For 12 crystals of space group P-4m2 I give here the formation energy, density, minimum optical phonon frequency and volume per atom. The values come from my own calculations with PET-MAD-S 1.6, run in UPET.

| crystal | formation energy (eV/atom) | density (g/cm³) | min. optical phonon at Γ (cm⁻¹) | volume per atom (Å³) |
|---|---|---|---|---|
| Ba3Zr3In2N2 | -0.4972 | 6.259 | -318.6 | 25.027 |
| Ca3Hf3Cd2C2 | -0.1465 | 7.191 | -75.9 | 20.887 |
| Sn2PbP2 | 0.1438 | 6.688 | -57.8 | 25.155 |
| Hg4Te3Se | -0.2178 | 7.702 | 18.6 | 34.070 |
| KIn3Sb2Te2 | -0.5148 | 4.636 | 33.0 | 39.500 |
| GaInBi2 | -0.0482 | 7.103 | 37.5 | 35.214 |
| Mg4Te3S | -1.1978 | 3.475 | 45.3 | 30.586 |
| YGaP2 | -0.7452 | 3.585 | 71.3 | 25.544 |
| Zr2GaSb3 | -0.6570 | 7.528 | 76.0 | 22.699 |
| Zn2SeS | -0.9382 | 4.751 | 84.4 | 21.126 |
| Al4As3P | -0.6404 | 3.384 | 87.0 | 22.307 |
| Al2PN | -0.9216 | 2.786 | 131.4 | 14.745 |

I see a general tendency for the formation energy to be lower in crystals whose minimum optical phonon frequency is higher. The formation energy of Al4As3P is higher than that of Mg4Te3S (-0.6404 eV/atom against -1.1978 eV/atom), even though Al4As3P has the higher minimum optical phonon frequency (87.0 cm⁻¹ against 45.3 cm⁻¹). A mean minimum optical phonon frequency of -82.7 cm⁻¹ for the 3 crystals that contain indium stands against a mean of 42.3 cm⁻¹ for all others. I find the highest minimum optical phonon frequency for Al2PN and the lowest for Ba3Zr3In2N2, at 131.4 cm⁻¹ and -318.6 cm⁻¹ respectively. Where the table gives a phonon frequency below zero, I mean an imaginary frequency by it, and I read it as a sign that the structure is not stable in this form.